## Electron affinity and minimum direct gap of films that contain magnesium

In this section we look at 8 films that contain magnesium, whose electron affinity and minimum direct gap were calculated with PBEsol in VASP and are given in the table below.

```
crystal           crystal structure                    film  electron affinity (eV)  minimum direct gap (eV)
La2MgHfO6(11-20)                  –  11 Å, O at the surface                    2.03                     3.88
MgAlGaO4(11-20)                 R3m                   6.3 Å                    3.61                     2.57
Mg3TeSeS(100)                  Imm2                   6.4 Å                    3.34                     2.10
MgCd3Se2S2(010)                  Cm                   6.3 Å                    3.98                     1.90
MgTiBi2O6(11-20)                R-3                   8.5 Å                    3.94                     1.89
MgZn5O6(10-10)                 P31m                   9.7 Å                    4.74                     1.56
MgCdS2(110)                  P4/mmm                  10.6 Å                    4.53                     1.35
MgSn2O5(001)                   Cmcm                  15.3 Å                    5.52                     1.10
```

In most cases, a crystal with a larger minimum direct gap has a smaller electron affinity, though this should be read as a tendency rather than a strict rule. Looking closely, MgAlGaO4(11-20) and Mg3TeSeS(100) do not fit the pattern. The minimum direct gap is 2.57 eV for MgAlGaO4(11-20) and 2.10 eV for Mg3TeSeS(100), while the electron affinity is 3.61 eV for MgAlGaO4(11-20) and 3.34 eV for Mg3TeSeS(100), so the electron affinity of MgAlGaO4(11-20) is larger.